The in-plane Young's modulus and mean nearest-neighbour distance of 7 sheets that contain gallium were calculated with PBE in CP2K 2026.2 and are gathered in the table that follows.

| crystal | in-plane Young's modulus (N/m) | mean nearest-neighbour distance (Å) |
|---|---|---|
| GaInTe2 | 45.9 | 2.732 |
| GaInSe2 | 54.7 | 2.602 |
| GaInS2 | 62.1 | 2.466 |
| AlGaSeS | 71.0 | 2.395 |
| GaS | 79.2 | 2.361 |
| GaClO | 90.9 | 2.319 |
| Ga3P2N | 74.1 | 2.004 |

- Of the crystals in the table, GaClO has the highest in-plane Young's modulus, at 90.9 N/m, and GaInTe2 has the lowest, at 45.9 N/m.
- There is a broad tendency for the mean nearest-neighbour distance to move opposite to the in-plane Young's modulus, so that a higher in-plane Young's modulus mostly comes with a smaller mean nearest-neighbour distance.
- Not every pair follows it, however. For GaS the in-plane Young's modulus is 79.2 N/m and for Ga3P2N it is 74.1 N/m, so GaS has the higher in-plane Young's modulus, but its mean nearest-neighbour distance of 2.361 Å is larger than the 2.004 Å found for Ga3P2N.
- Taking only the 3 crystals that contain indium, the in-plane Young's modulus averages 54.2 N/m, whereas the others average 78.8 N/m.